**Films that contain silicon: mean nearest-neighbour distance and surface energy**

For 11 films that contain silicon I have put together the mean nearest-neighbour distance and surface energy below. None of these numbers are measured. They come from PET-OMat-S calculations run in UPET 0.3.1.

| crystal | crystal structure | film | mean nearest-neighbour distance (Å) | surface energy (J/m²) |
|---|---|---|---|---|
| WSi2(001) | I4/mmm | 3.9 Å | 2.5263 | 2.295 |
| HfTiSi2(010) | Pmc2_1 | 15.3 Å | 2.5240 | 2.245 |
| Ni2Ru2SiGe(11-20) | P3m1 | 8.2 Å | 2.4369 | 1.552 |
| CoNiSi4(11-20) | R-3m | 5.6 Å | 2.3096 | 1.518 |
| ZrTiNiSi3(010) | Amm2 | 3.7 Å | 2.4310 | 1.497 |
| CoNi2Si6(100) | Immm | 7.6 Å | 2.3149 | 1.376 |
| CoAuSi2(010) | Pmc2_1 | 18.1 Å | 2.3353 | 1.176 |
| PtIrSiGe(010) | P2_1/m | 3.7 Å | 2.3835 | 1.065 |
| TiSi(010) | Cmmm | 4.2 Å | 2.6163 | 1.025 |
| Si5Ge4C(100) | Imm2 | 5.6 Å | 2.2139 | 0.956 |
| Pd2SiGe(100) | Pmma | 4.9 Å | 2.4806 | 0.542 |

Knowing the mean nearest-neighbour distance of a crystal here tells you little about its surface energy. The mean nearest-neighbour distance is largest for TiSi(010) (2.6163 Å) and smallest for Si5Ge4C(100) (2.2139 Å).